Values of band gaps for crystals that contain oxygen

For 8 crystals that contain oxygen, the table gives the band gaps as calculated with PW91 in FLEUR. Before these calculations, the structures were relaxed with PBE. Unlike the other columns, the mean atomic mass is fixed by the formula alone. PW91 usually gives band gaps smaller than those measured.

<table>
<tr><th>crystal</th><th>structure</th><th>mean atomic mass (u)</th><th>band gap (eV)</th></tr>
<tr><td>LaAgO2</td><td>P-6m2</td><td>69.69</td><td>0.00</td></tr>
<tr><td>TaClO2</td><td>P4/mmm</td><td>62.10</td><td>1.24</td></tr>
<tr><td>In2O3</td><td>P-3m1</td><td>55.53</td><td>0.55</td></tr>
<tr><td>Na2TaNbO6</td><td>P4/mmm</td><td>41.58</td><td>1.94</td></tr>
<tr><td>Ca2CuSbO4</td><td>P4/mmm</td><td>41.18</td><td>0.00</td></tr>
<tr><td>ZnO</td><td>P4_2/mnm</td><td>40.69</td><td>0.78</td></tr>
<tr><td>ZnCoO2</td><td>R-3m</td><td>39.08</td><td>0.00</td></tr>
<tr><td>SiGe3O8</td><td>Pmmm</td><td>31.16</td><td>2.03</td></tr>
</table>

No evident pattern links the band gap to the mean atomic mass among these crystals.